# Minimum optical phonon frequency, formation energy and maximum zone-centre phonon frequency without LO shift in a set of crystals of three elements

Listed below are 11 crystals of three elements together with their minimum optical phonon frequency, formation energy and maximum zone-centre phonon frequency without LO shift, as obtained from calculations with PBE in VASP.

```
crystal	structure	min. optical phonon at Γ (cm⁻¹)	formation energy (eV/atom)	max. phonon at Γ, no LO shift (cm⁻¹)
VInC2	R3m	130	0.61	801.99
AgReS4	I4_1/amd	-42	0.01	516.69
Au2Ge2Te5	P-3m1	-30	-0.05	145.03
In3As2P	P3m1	38	-0.23	292.43
Ga4InAs5	Imm2	50	-0.32	249.35
AlInAs2	P-4m2	71	-0.35	336.57
SrCaSi	Pnma	70	-0.45	232.48
NbAl2Ru3	P-3m1	165	-0.64	317.89
Ta2AsP	Imm2	126	-0.73	375.21
LiSbO2	R-3m	-207	-1.27	408.29
Tl3BrF2	P-6m2	-34	-1.40	208.45
```

The formation energy ranges from -1.40 eV/atom for Tl3BrF2 to 0.61 eV/atom for VInC2. For the crystals considered here, the formation energy and the maximum zone-centre phonon frequency without LO shift vary largely independently of each other.

It should be understood that the negative values in the phonon table stand for imaginary frequencies, and that these indicate an instability of the structure in this form.